The following table gives calculated transverse speed of sound, Poisson's ratio, minimum optical phonon frequency and elastic constant C11 for 10 crystals that contain arsenic. The calculations used SevenNet-l3i5 as implemented in SevenNet 0.13.0.

| crystal | transverse speed of sound (km/s) | Poisson's ratio | min. optical phonon at Γ (cm⁻¹) | C11 (GPa) |
|---|---|---|---|---|
| Nb3V3As2 (R32) | 3.225 | 0.330 | 127 | 318 |
| WAs2 (I4/mcm) | 2.201 | 0.351 | 61 | 240 |
| Ni5GeAs (P4/mmm) | 2.476 | 0.355 | 116 | 233 |
| Li6AsPO8 (P23) | 3.641 | 0.258 | 86 | 119 |
| AlGa4As4N (I-4m2) | 2.353 | 0.319 | 50 | 102 |
| Al3BSb3As (R3m) | 2.429 | 0.313 | 44 | 92 |
| Sr2Sc2As2C (P-6m2) | 2.263 | 0.349 | 53 | 86 |
| In5SbAs3P (R3m) | 1.979 | 0.303 | 27 | 74 |
| ZnHgAsBr (P3m1) | 1.135 | 0.291 | 30 | 48 |
| GaInBiAs (P3m1) | 1.402 | 0.355 | 41 | 48 |

Where the transverse speed of sound is higher, the minimum optical phonon frequency is usually higher too. One departure from the trend concerns Al3BSb3As and WAs2. The transverse speed of sound is 2.429 km/s for Al3BSb3As and 2.201 km/s for WAs2, while the minimum optical phonon frequency is 44 cm⁻¹ and 61 cm⁻¹ respectively, so the minimum optical phonon frequency of Al3BSb3As is lower. Li6AsPO8 shows the highest transverse speed of sound in the table (3.641 km/s), while ZnHgAsBr shows the lowest transverse speed of sound (1.135 km/s).